The following 16 crystals that contain oxygen were calculated with rSCAN. The program was VASP. The table shows their band gaps. The geometries were not relaxed with the same method. They had been relaxed with PBE in advance. The column for mean atomic mass is taken from the formula alone, not from the calculations.

| crystal | structure | mean atomic mass (u) | band gap (eV) |
|---|---|---|---|
| GaBi3O6 | R3 | 79.3 | 2.54 |
| ZrTiPb2O6 | P4/mmm | 64.9 | 2.66 |
| BaSnO3 | P6_3/mmc | 60.8 | 3.03 |
| ScBiO3 | P6_3/mmc | 60.4 | 2.09 |
| ZnGaTlO4 | R3m | 57.6 | 0.69 |
| HfTiO4 | P2_12_12 | 48.4 | 3.00 |
| Zr2HfGeO8 | Cm | 46.8 | 3.93 |
| Sr3HfTi2O9 | P4/mmm | 45.4 | 2.09 |
| TeO3 | R-3c | 43.9 | 1.48 |
| NbRuO4 | Cmmm | 43.0 | 0.00 |
| LaAlO3 | P3m1 | 42.8 | 2.62 |
| YMnO3 | P6_3/mmc | 38.4 | 0.00 |
| MgZn5O6 | Cm | 37.3 | 1.53 |
| BaTiAl2O6 | P4/mmm | 33.5 | 0.52 |
| Na3NbO8 | I-42m | 24.2 | 3.23 |
| KLiH2O2 | Amm2 | 13.3 | 3.59 |

The crystals NbRuO4 and LaAlO3 have almost equal mean atomic mass (43.0 u and 42.8 u). Yet their band gap is clearly different (0.00 eV and 2.62 eV). Knowing the mean atomic mass of a crystal in this table does not tell us much about its band gap. The 3 crystals that contain hafnium have a mean band gap of 3.01 eV. For the others, the mean is 1.84 eV.

Whether all of these crystals can be made is not shown by such calculations. Some of them are purely theoretical.